**Mean nearest-neighbour distance and band gap of crystals of three elements**

Listed below are 13 crystals of three elements together with their mean nearest-neighbour distance and band gap, as obtained from calculations with PBEsol+D3 in SIESTA. Mean atomic masses are also listed. They follow from the formula of each crystal rather than from the calculations. With PBEsol+D3, calculated band gaps tend to be smaller than the measured values.

```
crystal,mean nearest-neighbour distance (Å),mean atomic mass (u),band gap (eV)
SnSeS (P3m1),2.65,76.6,0.49
CdCO3 (R-3c),1.50,34.5,2.93
In2AsN (P-4m2),2.33,79.6,0.00
BiSBr (Pnma),2.79,107.0,1.65
NaHS (P2_1/m),1.78,18.7,3.25
LiIO3 (P6_3),1.94,36.4,2.28
Rb2ClF (P4/mmm),3.09,56.3,4.81
BPO4 (I-4),1.48,17.6,7.57
MgCdCl4 (C2/m),2.54,46.4,3.96
KCdF3 (cubic perovskite),2.37,41.7,3.04
LiAsI4 (C2/m),2.88,98.2,1.28
MgZn2O3 (Imm2),1.97,33.8,1.57
Ca4H7F (P-43m),2.31,15.5,0.79
```

The mean nearest-neighbour distance and the mean atomic mass show a broad tendency to go together. Crystals with a larger mean nearest-neighbour distance mostly also have a higher mean atomic mass. Against this tendency, Ca4H7F has a larger mean nearest-neighbour distance than CdCO3 (2.31 Å and 1.50 Å) but a lower mean atomic mass (15.5 u and 34.5 u). Rb2ClF and In2AsN also depart from the tendency. The mean nearest-neighbour distance of Rb2ClF is larger (3.09 Å compared with 2.33 Å), but its mean atomic mass is lower, at 56.3 u against 79.6 u for In2AsN. Of all crystals listed, Rb2ClF shows the largest mean nearest-neighbour distance (3.09 Å). At the other end of the range stands BPO4, with 1.48 Å. Although the mean nearest-neighbour distance of In2AsN (2.33 Å) is close to that of Ca4H7F (2.31 Å), the two differ clearly in mean atomic mass, with 79.6 u against 15.5 u.